# Films with (111) faces: density of states near the Fermi level and mean nearest-neighbour distance

The table below lists the density of states near the Fermi level and mean nearest-neighbour distance of 11 films with (111) faces. All values were calculated with PBEsol in GPAW.

<table>
<tr><th>crystal</th><th>crystal structure</th><th>film</th><th>DOS within 0.2 eV of the Fermi level (states/eV per atom)</th><th>mean nearest-neighbour distance (Å)</th></tr>
<tr><td>Ni3Mo2Si4(111)</td><td>–</td><td>9 Å, Mo at the surface</td><td>0.63</td><td>2.31</td></tr>
<tr><td>Cu3Ag(111)</td><td>Cu3Au type</td><td>4.3 Å</td><td>0.30</td><td>2.54</td></tr>
<tr><td>Ge(111)</td><td>Pm-3m</td><td>7.7 Å</td><td>0.50</td><td>2.57</td></tr>
<tr><td>W(111)</td><td>Pm-3n</td><td>8.4 Å</td><td>0.90</td><td>2.59</td></tr>
<tr><td>Nb(111)</td><td>bcc</td><td>5.7 Å</td><td>0.88</td><td>2.62</td></tr>
<tr><td>Al3Rh(111)</td><td>Cu3Au type</td><td>11.1 Å</td><td>0.32</td><td>2.63</td></tr>
<tr><td>Rh(111)</td><td>fcc</td><td>8.8 Å</td><td>1.61</td><td>2.65</td></tr>
<tr><td>HfTaIr6(111)</td><td>–</td><td>9 Å, Ta at the surface</td><td>1.04</td><td>2.67</td></tr>
<tr><td>ZrTa(111)</td><td>–</td><td>10 Å, Ta at the surface</td><td>1.76</td><td>2.92</td></tr>
<tr><td>Sc3Al(111)</td><td>Cu3Au type</td><td>5.1 Å</td><td>1.65</td><td>2.93</td></tr>
<tr><td>Zr3Cd(111)</td><td>–</td><td>8 Å, Cd at the surface</td><td>1.51</td><td>3.05</td></tr>
</table>

When the crystals are compared, those with a larger mean nearest-neighbour distance usually also show a higher density of states near the Fermi level, though there may be exceptions. An exception is Al3Rh(111): its mean nearest-neighbour distance is larger than that of Ni3Mo2Si4(111) (2.63 Å against 2.31 Å), yet its density of states near the Fermi level is lower (0.32 states/eV per atom against 0.63 states/eV per atom). Although the mean nearest-neighbour distance of Al3Rh(111) (2.63 Å) is almost equal to that of Rh(111) (2.65 Å), the density of states near the Fermi level differs clearly: 0.32 states/eV per atom against 1.61 states/eV per atom.